For 12 crystals that contain niobium, the minimum direct gaps were calculated with LDA, using GPAW. The results are collected in the table that follows. All structures entered the calculations already relaxed, the relaxation having been done with r2SCAN. The column for mean atomic mass stands apart from the others, since it is obtained from the formula alone.

```
crystal            minimum direct gap (eV)  mean atomic mass (u)
Li7NbO6 (R3)                         4.003                  17.0
Li7NbAs4 (C2/c)                      1.477                  36.8
NbGaO4 (I-4m2)                       2.038                  37.8
Li2TaNbO6 (R3)                       3.588                  38.4
Sc2TaNbO8 (P2)                       3.644                  41.0
K2TaNbO6 (C2)                        3.772                  44.8
Sr2NbInO6 (Fm-3m)                    3.682                  47.9
Nb2S5 (Pbam)                         0.449                  49.4
LuYTaNbO8 (P2)                       3.731                  55.5
La2TaNbO8 (P2)                       3.665                  56.6
Ta3NbO10 (P1)                        2.863                  56.8
Lu2TaNbO8 (P2)                       3.639                  62.6
```

The minimum direct gap ranges from 0.449 eV for Nb2S5 to 4.003 eV for Li7NbO6. The mean atomic mass does not appear to follow the minimum direct gap in any recognisable way here. Separating out the 7 crystals that contain tantalum gives an average minimum direct gap of 3.557 eV for this group and 2.330 eV for all others. Although their minimum direct gaps are almost equal (3.588 eV for Li2TaNbO6, 3.639 eV for Lu2TaNbO8), the two differ markedly in mean atomic mass, at 38.4 u and 62.6 u. Not every crystal in this list is known to be obtainable, and calculations of this sort cannot decide the question. A few exist only on paper.